Comparing Debye temperature and Poisson's ratio across crystals that contain technetium

For 9 crystals that contain technetium, the Debye temperature and Poisson's ratio were calculated with MACE-MPA-0. The calculations were done in MACE. The table shows the results. Unlike the other values, the mean atomic mass is not a result of the calculations. It is taken from the formula.

| crystal | structure | elastic Debye temperature (K) | Poisson's ratio | mean atomic mass (u) |
|---|---|---|---|---|
| Co3Tc | Cu3Au type | 494.1 | 0.2709 | 68 |
| Co3Tc | Imm2 | 485.6 | 0.3031 | 68 |
| CoTc3 | Cu3Au type | 482.4 | 0.3140 | 87 |
| CoTc | C2/m | 463.0 | 0.3234 | 78 |
| NiTc3 | Cu3Au type | 462.3 | 0.3316 | 87 |
| Ni3Tc | Cu3Au type | 397.5 | 0.3407 | 68 |
| CoTc3 | Imm2 | 427.4 | 0.3469 | 87 |
| TcW3 | Pm-3n | 339.1 | 0.3581 | 162 |
| Ag2ReTcO8 | I-4 | 157.0 | 0.3765 | 52 |

The highest Poisson's ratio in the table belongs to Ag2ReTcO8 (0.3765). The lowest Poisson's ratio belongs to Co3Tc (Cu3Au type) (0.2709). In most cases, a higher Poisson's ratio goes with a lower Debye temperature.

Comparing CoTc3 (Imm2) and Ni3Tc shows an exception. The Poisson's ratio is higher for CoTc3 (Imm2) (0.3469) than for Ni3Tc (0.3407). The Debye temperature, however, is higher for CoTc3 (Imm2) (427.4 K) than for Ni3Tc (397.5 K). The 5 crystals that contain cobalt have a mean Poisson's ratio of 0.3117. The other crystals have a mean Poisson's ratio of 0.3517.